## Crystals that contain lanthanum: band gaps

We calculate the band gaps of 8 crystals that contain lanthanum. We use PBE+D3 and run the calculations in VASP. The table below shows the results. Before these calculations we relax all structures with PBEsol. We list the mean atomic mass for comparison. It comes from the formula, not from the calculations.

| crystal | structure | mean atomic mass (u) | band gap (eV) |
|---|---|---|---|
| LaAlO3 | Imma | 42.8 | 3.827 |
| La2SO6 | C2/c | 45.1 | 4.823 |
| La2AlGaO6 | R-3 | 47.1 | 4.349 |
| La4SeSO12 | C2 | 47.7 | 3.709 |
| LaAl2BiO6 | P4_2/mcm | 49.8 | 2.934 |
| La2SeO6 | C2/c | 50.3 | 3.305 |
| La2CuAgSi2 | P-6m2 | 84.2 | 0.000 |
| LaSb | rock salt | 130.3 | 0.000 |

The band gap and the mean atomic mass tend to move in opposite directions. A larger band gap usually goes with a lower mean atomic mass. An exception is La2SO6 against LaAlO3: La2SO6 has the larger band gap of the two (4.823 eV against 3.827 eV), yet its mean atomic mass of 45.1 u is higher than that of LaAlO3 (42.8 u).